The formation energy, minimum direct gap and volume per atom given below for 11 crystals of three elements come from calculations with SCAN in VASP 6.6.1.

| crystal | structure | formation energy (eV/atom) | minimum direct gap (eV) | volume per atom (Å³) |
|---|---|---|---|---|
| ZrSiO4 | Pmn2_1 | −3.1766 | 3.1 | 10.242 |
| TiGeO3 | cubic perovskite | −2.1910 | 2.4 | 11.459 |
| MgSb2O6 | P-42_1m | −1.8704 | 0.7 | 11.460 |
| VAuO3 | R-3 | −1.5356 | 0.6 | 12.048 |
| In6WO12 | R-3 | −1.9485 | 2.7 | 12.313 |
| LaLuO3 | P3m1 | −3.8412 | 4.9 | 14.301 |
| Ga2AsP | Pmn2_1 | −0.3996 | 1.1 | 21.395 |
| ThPtSn | half-Heusler | −1.3143 | 0.8 | 25.588 |
| Al2SbAs | Pmn2_1 | −0.3790 | 1.1 | 25.914 |
| Ca3SnSe4 | Pmmm | −1.7809 | 1.6 | 26.521 |
| Al2CdTe4 | spinel | −0.4375 | 1.2 | 29.152 |

- Al2SbAs stands out with the highest formation energy, −0.3790 eV/atom, whereas the lowest value, −3.8412 eV/atom, is found for LaLuO3.
- On the whole, crystals with a higher formation energy tend to have a smaller minimum direct gap, although the trend is not without exceptions.
- A counterexample is Al2CdTe4, whose formation energy (−0.4375 eV/atom) is higher than that of MgSb2O6 (−1.8704 eV/atom) but whose minimum direct gap (1.2 eV) is larger than the value for MgSb2O6 (0.7 eV).
- Al2SbAs and VAuO3 also go against the tendency: Al2SbAs has the higher formation energy (−0.3790 eV/atom against −1.5356 eV/atom), yet its minimum direct gap is larger than that of VAuO3 (1.1 eV against 0.6 eV).
- The 6 crystals that contain oxygen have a mean formation energy of −2.4272 eV/atom, compared with −0.8623 eV/atom for the others.